All entries in the table come from MACE-MPA-0 calculations in MACE and give the change in volume per atom and substitution energy of 8 gold-doped crystals that contain cobalt.

```
crystal     crystal structure                      defect  change in volume (%)  substitution energy (eV)
TaCo2             cubic Laves  Au-doped, cell of 24 atoms                   2.5                     1.185
CoSi2                fluorite  Au-doped, cell of 24 atoms                   4.0                     2.422
FeCo2Ge               Heusler  Au-doped, cell of 32 atoms                   2.4                     1.815
Al6Co                  I4/mmm  Au-doped, cell of 35 atoms                   2.4                     0.909
Co3Ni2Si10               C2/m  Au-doped, cell of 30 atoms                   3.1                     2.462
Al4CoNi3               P4/mmm  Au-doped, cell of 64 atoms                   1.2                     1.077
Co                        hcp  Au-doped, cell of 36 atoms                   2.1                     1.039
CoNi                  WC type  Au-doped, cell of 36 atoms                   2.0                     0.899
```

The change in volume per atom is largest for Au-doped CoSi2, at 4.0 %, and smallest for Au-doped Al4CoNi3, at 1.2 %. Across the table, a higher substitution energy and a larger change in volume per atom generally occur together. Exceptions exist. One is Au-doped Al4CoNi3, whose substitution energy of 1.077 eV is higher than the 0.909 eV of Au-doped Al6Co, while its change in volume per atom of 1.2 % is smaller than the 2.4 % of Au-doped Al6Co. The defects are neutral, and their energies refer to atoms exchanged with the pure elements.